Calculated lattice parameter a and density of crystals of space group Fm-3m that contain iodine

The table lists 7 crystals of space group Fm-3m that contain iodine with their lattice parameter a and density. We calculate all values with PET-OMat-S in UPET 0.3.1.

<table>
<tr><th>crystal</th><th>a (Å)</th><th>density (g/cm³)</th></tr>
<tr><td>K2ReI6</td><td>11.513</td><td>4.47</td></tr>
<tr><td>Cs2KAsI6</td><td>12.562</td><td>3.82</td></tr>
<tr><td>Rb2WI6</td><td>11.634</td><td>4.71</td></tr>
<tr><td>Na2PtI6</td><td>11.193</td><td>4.75</td></tr>
<tr><td>K2PtI6</td><td>11.407</td><td>4.63</td></tr>
<tr><td>Cs2PtI6</td><td>11.770</td><td>4.98</td></tr>
<tr><td>Rb2PtI6</td><td>11.525</td><td>4.89</td></tr>
</table>

Cs2KAsI6 has the largest lattice parameter a in the table, at 12.562 Å. Na2PtI6 has the smallest, at 11.193 Å. In this table the density and the lattice parameter a show no clear relation.